Computed net spin moment per atom and band gap of crystals that contain chromium

This page collects the net spin moment per atom and band gap of 10 crystals that contain chromium, as calculated with HSE06 in VASP 6.6.1. Before these calculations, all structures had been relaxed using PBE. No calculation is needed for the mean atomic mass, which is fixed by the chemical formula.

| crystal | mean atomic mass (u) | net moment per atom (μB) | band gap (eV) |
|---|---|---|---|
| LaCr2BO6 (R32) | 35.0 | 0.000 | 3.987 |
| CrAl3O6 (R3) | 22.9 | 0.300 | 5.362 |
| K2MgCrF6 (I4/mmm) | 26.8 | 0.400 | 4.415 |
| VCrO4 (Cmcm) | 27.8 | 0.500 | 3.109 |
| Cr2InBiO6 (R3) | 52.4 | 0.600 | 2.857 |
| CrCuS2 (R3m) | 44.9 | 0.750 | 1.159 |
| KCrF3 (C2/m) | 29.6 | 0.800 | 3.429 |
| Cr5Te8 (P-3m1) | 98.5 | 1.131 | 0.000 |
| Cr2Te3 (R-3) | 97.4 | 1.209 | 0.000 |
| CrSe (NiAs type) | 65.5 | 2.000 | 0.000 |

Of all the entries, CrSe comes out with the largest net spin moment per atom (2.000 μB) and LaCr2BO6 with the smallest net spin moment per atom (0.000 μB). A larger net spin moment per atom tends to go with a smaller band gap, although not in every case. Comparing KCrF3 and Cr2InBiO6 shows an exception. The net spin moment per atom is larger for KCrF3 (0.800 μB) than for Cr2InBiO6 (0.600 μB). The band gap, however, is larger for KCrF3 (3.429 eV) than for Cr2InBiO6 (2.857 eV).